Calculated net spin moment per atom and band gap of crystals that contain oxygen

Values of net spin moment per atom and band gap for 7 crystals that contain oxygen are given below. They were calculated with VASP at the HSE06 level. All structures had first been relaxed using r2SCAN. The mean atomic mass is not a calculated result. It follows from the formula.

| crystal | structure | net moment per atom (μB) | mean atomic mass (u) | band gap (eV) |
|---|---|---|---|---|
| TaRuPb2O6 | P4/mmm | 0.1 | 79.2 | 0.00 |
| FeRuBi2O6 | C2/m | 0.6 | 67.1 | 0.00 |
| BaCuO2 | Pmma | 0.2 | 58.2 | 0.00 |
| HfTiNbMoO8 | P2 | 0.2 | 45.3 | 1.20 |
| Y5Mo2O12 | C2/m | 0.1 | 43.6 | 1.29 |
| Ca2Fe2BrClO4 | Cm | 1.0 | 37.1 | 2.82 |
| MnO2 | Fd-3m | 1.0 | 29.0 | 3.03 |

A higher mean atomic mass tends to go with a smaller band gap. This is a tendency, not a strict rule.

Whether every crystal here can be made is not shown by these calculations. Some are known only on paper.